Using MS2 in GPAW 26.7.0, the band gaps were calculated for 12 crystals with the zinc-blende structure, and the results are tabulated below. All structures were relaxed with PBE before these calculations. Mean atomic masses are taken from the formulae, not from the calculations.

| crystal | band gap (eV) | mean atomic mass (u) |
|---|---|---|
| AlN | 3.62 | 20.49 |
| AlP | 2.03 | 28.98 |
| GaN | 1.64 | 41.87 |
| ZnS | 2.37 | 48.72 |
| GaP | 1.95 | 50.35 |
| SiGe | 1.00 | 50.36 |
| AlAs | 1.84 | 50.95 |
| InN | 0.00 | 64.41 |
| GaAs | 0.53 | 72.32 |
| InP | 0.86 | 72.90 |
| AlSb | 1.60 | 74.37 |
| PtSi | 0.00 | 111.58 |

Down one group of the periodic table, the band gap decreases step by step: AlN 3.62 eV, AlP 2.03 eV, AlAs 1.84 eV, AlSb 1.60 eV. Where the band gap is larger, the mean atomic mass is mostly lower. Compare AlSb with InN: the band gap is 1.60 eV against 0.00 eV, so larger for AlSb, while the mean atomic mass of AlSb is higher, 74.37 u against 64.41 u.